## Crystals of space group Cmcm: computed band gap on the k-point mesh and maximum atomic spin moment

Below are the band gap on the k-point mesh and maximum atomic spin moment of 7 crystals of space group Cmcm. These were computed, not measured. We used r2SCAN as run in VASP. We did not relax the structures here. That had been done earlier with PBE+U. Gaps under 0.1 eV are given as zero.

```
crystal     gap on the k-point mesh (eV)  max. spin moment of an atom (μB)
RbK2Mn2O4                           0.00                              3.47
Cs2VF5                              1.16                              1.84
CaVAgO4                             2.19                              0.00
VCdF5                               0.79                              1.86
Sr3NiRu2O9                          0.57                              1.71
Na2Li2VO4                           0.73                              0.91
CrIn2O5                             0.18                              2.11
```

Maximum atomic spin moment and band gap on the k-point mesh tended to move in opposite directions. A larger maximum atomic spin moment usually came with a smaller band gap on the k-point mesh. An exception appeared with Cs2VF5. Its maximum atomic spin moment of 1.84 μB exceeded the 0.91 μB of Na2Li2VO4. Its band gap on the k-point mesh of 1.16 eV was nonetheless larger than that of Na2Li2VO4, which was 0.73 eV. RbK2Mn2O4 had the largest maximum atomic spin moment in the table, 3.47 μB. CaVAgO4 had the smallest, 0.00 μB.